## Calculated volume per atom, formation energy and density of crystals of four elements

Calculations with rev-vdW-DF2 in VASP gave the volume per atom, formation energy and density shown below for 11 crystals of four elements. No calculation is needed for the mean atomic mass, which follows from the formula.

\begin{tabular}{lrrrrr}
\hline
crystal & structure & volume per atom (Å³) & formation energy (eV/atom) & mean atomic mass (u) & density (g/cm³) \\
\hline
Si7Ge4SnC4 & P3m1 & 15.59 & 0.1689 & 40.9 & 4.35 \\
Ti2TeSe2S & Pm & 22.73 & -1.0024 & 68.9 & 5.03 \\
NbSn3Se3S5 & P3m1 & 22.56 & -0.3752 & 70.5 & 5.19 \\
Zr4Te4SeS3 & P3m1 & 27.05 & -1.2495 & 87.5 & 5.37 \\
SiGe2PbTe5 & P3m1 & 28.65 & -0.0619 & 113.2 & 6.56 \\
TiMo3Te5Se3 & P3m1 & 23.75 & -0.4859 & 100.9 & 7.05 \\
Hf2SnTe2Se4 & P3m1 & 26.93 & -0.8305 & 116.3 & 7.17 \\
V3WTe7Se & Pm & 23.88 & -0.2815 & 109.1 & 7.58 \\
CuGe2Pb3O6 & P4mm & 16.90 & -1.0828 & 77.2 & 7.59 \\
W2Sn2Te5Se3 & P3m1 & 26.52 & -0.0645 & 123.3 & 7.72 \\
ScNbPb2O6 & Pmm2 & 13.86 & -2.5051 & 64.8 & 7.76 \\
\hline
\end{tabular}

As a rule, the volume per atom is larger for the crystals whose mean atomic mass is higher. The tendency does not hold for V3WTe7Se and Zr4Te4SeS3. Although V3WTe7Se has the higher mean atomic mass, 109.1 u against 87.5 u, its volume per atom of 23.88 Å³ is smaller than the 27.05 Å³ of Zr4Te4SeS3. CuGe2Pb3O6 also runs against the tendency. Its mean atomic mass is higher than that of Ti2TeSe2S (77.2 u against 68.9 u), yet its volume per atom is smaller than that of Ti2TeSe2S (16.90 Å³ against 22.73 Å³). The 7 crystals that contain tellurium have a mean volume per atom of 25.64 Å³. The others average 17.23 Å³.